### Calculated Poisson's ratio, longitudinal speed of sound and Young's modulus of crystals of space group P6_3mc

The calculations used PET-MAD-S 1.6 in UPET 0.3.1 and cover 10 crystals of space group P6_3mc. For each, the table gives the Poisson's ratio, longitudinal speed of sound and Young's modulus.

```
crystal,Poisson's ratio,longitudinal speed of sound (km/s),Young's modulus (GPa)
NaSnN,0.16,4.84,107.97
NaSnP,0.21,4.37,63.94
KSnBi,0.24,2.64,31.47
Sr2AlInSn2,0.24,3.75,60.79
K6HgTe4,0.30,2.61,17.75
K6MgTe4,0.31,2.94,18.01
VSbC2,0.33,6.23,152.21
ZnHgSe2,0.33,3.40,51.77
BeAgSb,0.36,3.46,48.30
ZrHfRe4,0.38,3.62,112.45
```

A higher Young's modulus generally goes with a higher longitudinal speed of sound, although not in every case. ZrHfRe4 and NaSnP run against this tendency. ZrHfRe4 has the higher Young's modulus of the two (112.45 GPa against 63.94 GPa), yet its longitudinal speed of sound is lower (3.62 km/s against 4.37 km/s). Of all crystals listed, VSbC2 has the highest longitudinal speed of sound (6.23 km/s), while K6HgTe4 has the lowest longitudinal speed of sound (2.61 km/s). For the 3 crystals that contain potassium, the mean longitudinal speed of sound is 2.73 km/s. The remaining crystals average 4.24 km/s.